### Maximum shift of a host atom and maximum gap near the Fermi level for a set of point defects in crystals that contain oxygen

Using r2SCAN in the unnamed code, we obtained the maximum shift of a host atom and maximum gap near the Fermi level of 6 point defects in crystals that contain oxygen. The table shows them.

| crystal | crystal structure | defect | max. shift of a host atom (Å) | max. gap near the Fermi level (eV) |
|---|---|---|---|---|
| CoMoTeO6 | – | Co vacancy, sheet, cell of 35 atoms | 0.29 | 0.398 |
| BaY2O4 | spinel | O vacancy, cell of 27 atoms | 0.11 | 2.771 |
| In2O3 | Ia-3 | O interstitial, cell of 41 atoms | 1.01 | 1.368 |
| SnSiO4 | Cmmm | O vacancy (3-fold site), −1% biaxial strain in the (001) plane, cell of 23 atoms | 0.24 | 2.977 |
| ScZn3AlO6 | R3m | O vacancy (site 2 of 6), cell of 32 atoms | 0.26 | 2.958 |
| Ga4CdO7 | C2/c | O interstitial, cell of 25 atoms | 0.77 | 2.672 |

In most cases, a larger maximum gap near the Fermi level goes with a smaller maximum shift of a host atom. An exception is the O interstitial in In2O3. Its maximum gap near the Fermi level of 1.368 eV is larger than the 0.398 eV of the Co vacancy in CoMoTeO6. Its maximum shift of a host atom of 1.01 Å is larger than the 0.29 Å of the Co vacancy in CoMoTeO6. The maximum gap near the Fermi level is largest for the O vacancy in SnSiO4, at 2.977 eV, and smallest for the Co vacancy in CoMoTeO6, at 0.398 eV.